For each of 7 sheets that contain manganese, the table gives band gap and maximum atomic spin moment. The values come from calculations with r2SCAN, carried out in GPAW. Lattice parameters and atomic positions come from an earlier relaxation with PBE.

| crystal | band gap (eV) | max. spin moment of an atom (μB) |
|---|---|---|
| MnBi2Se4 | 0.974 | 4.3 |
| MnPtSeS3 | 0.880 | 3.2 |
| MnPtSe3S | 0.576 | 3.2 |
| MnPtSe4 | 0.496 | 3.3 |
| MnCl3 | 0.000 | 3.8 |
| Mn2AsPS6 | 0.000 | 3.6 |
| Mn2SbPSe6 | 0.000 | 3.9 |

Splitting the table into the 3 crystals that contain platinum and the rest gives a mean maximum atomic spin moment of 3.2 μB for the first group and 3.9 μB for the second. Between maximum atomic spin moment and band gap there is no evident correlation here.